**Calculated basal-plane lattice thermal conductivity at 300 K, band gap and lattice parameter c of crystals of space group P4/nmm**

The table below lists the basal-plane lattice thermal conductivity at 300 K, band gap and lattice parameter c of 16 crystals of space group P4/nmm. All values were calculated with PBEsol using GPAW 26.7.0.

| crystal | basal-plane lattice thermal conductivity at 300 K (W/(m K)) | band gap (eV) | c (Å) |
|---|---|---|---|
| KCdP | 3.36 | 0.58 | 7.695 |
| NaLiTe | 2.54 | 2.29 | 7.305 |
| LiBeAs | 12.59 | 0.94 | 6.182 |
| RbLiSe | 2.39 | 2.38 | 7.436 |
| CsKS | 0.78 | 2.38 | 8.176 |
| RbCaAs | 1.80 | 1.36 | 7.850 |
| LiBeP | 12.59 | 1.06 | 5.991 |
| CsCdP | 3.13 | 0.37 | 8.566 |
| RbNaS | 1.64 | 2.36 | 7.539 |
| NaZnAs | 3.06 | 0.44 | 7.045 |
| KLiS | 3.90 | 3.14 | 6.913 |
| CsLiSe | 1.61 | 2.41 | 7.841 |
| CaClF | 4.02 | 5.51 | 6.751 |
| CsLiTe | 1.42 | 2.24 | 8.188 |
| CsNaS | 1.50 | 2.54 | 7.811 |
| RbLiS | 2.88 | 2.86 | 7.195 |

On average, the basal-plane lattice thermal conductivity at 300 K is 6.36 W/(m K) for the 3 crystals that contain phosphorus and 3.09 W/(m K) for the rest. The basal-plane lattice thermal conductivity at 300 K and the lattice parameter c tend to move in opposite directions: where the basal-plane lattice thermal conductivity at 300 K is higher, the lattice parameter c is mostly smaller.

CsCdP and RbNaS are one example that goes against this tendency. CsCdP has the higher basal-plane lattice thermal conductivity at 300 K (3.13 W/(m K) against 1.64 W/(m K)), but its lattice parameter c is larger: 8.566 Å against 7.539 Å. The tendency does not hold for KCdP and NaLiTe either. Of the two, KCdP has the higher basal-plane lattice thermal conductivity at 300 K, 3.36 W/(m K) against 2.54 W/(m K) for NaLiTe, while its lattice parameter c, 7.695 Å, is larger than the 7.305 Å found for NaLiTe.

Band gaps calculated with PBEsol are usually smaller than measured ones.